I ran PBEsol calculations in Quantum ESPRESSO for 15 films that contain iron, and the table gives the resulting density of states near the Fermi level and net spin moment per atom. The crystal structures had been relaxed with PBE before these calculations.

\begin{tabular}{lrrrr}
\hline
crystal & crystal structure & film & DOS within 0.2 eV of the Fermi level (states/eV per atom) & net moment per atom (μB) \\
\hline
KFe2As2(101) & I4/mmm & 3.6 Å & 0.70 & 0.87 \\
FeB(001) & Cmcm & 10.3 Å & 0.76 & 0.73 \\
FeNi3(111) & Cu3Au type & 8.2 Å & 0.86 & 1.22 \\
FeNi(101) & – & 8 Å, Fe at the surface & 0.92 & 1.72 \\
FeCo(11-20) & WC type & 7.5 Å & 0.95 & 2.32 \\
AlFe2Sn(110) & – & 8 Å, Sn at the surface & 0.96 & 1.06 \\
Fe4Ni(001) & I4/mmm & 21.3 Å & 1.00 & 2.29 \\
MnFeNi(110) & – & 8 Å, Fe at the surface & 1.10 & 2.36 \\
Al3Fe2(0001) & – & 12 Å, Fe at the surface & 1.14 & 1.02 \\
Fe2Ni2W(0001) & – & 8 Å, W at the surface & 1.18 & 0.83 \\
FeCo2(0001) & P-3m1 & 18.5 Å & 1.19 & 1.99 \\
Fe3Ni2(0001) & – & 8 Å, Fe at the surface & 1.40 & 2.02 \\
Fe2NiW2(001) & – & 7 Å, W at the surface & 1.51 & 0.90 \\
Fe2NiRu2(001) & – & 7 Å, Ru at the surface & 1.66 & 1.41 \\
Mn2Fe2Ni(001) & – & 7 Å, Mn at the surface & 2.02 & 1.21 \\
\hline
\end{tabular}

Within this table, knowing the density of states near the Fermi level of a crystal tells one little about its net spin moment per atom.